We calculated the exciton binding energy and energy of the first bright exciton of 7 crystals that contain barium with HSE06+BSE. The calculations were run in VASP. The results are in the table. The crystal structures were relaxed with HSE06 before these calculations.

```
crystal     structure  binding energy of the lowest direct exciton (eV)  first bright exciton (eV)
BaTiO3           P4mm                                               0.4                      3.420
BaTiO3           Amm2                                               0.5                      3.915
BaTiO3            R3m                                               0.5                      3.950
Ba2Al3InO8         P3                                               0.9                      3.824
BaMoO4         I4_1/a                                               2.1                      3.976
BaSnF6           R-3m                                               2.2                      6.029
BaGeF6           R-3m                                               2.3                      7.078
```

Crystals with a larger exciton binding energy mostly have a higher energy of the first bright exciton as well. This is a trend, not a strict rule. An exception is Ba2Al3InO8. Its exciton binding energy is larger than that of BaTiO3 (R3m), at 0.9 eV against 0.5 eV. Its energy of the first bright exciton is lower, though, at 3.824 eV against 3.950 eV.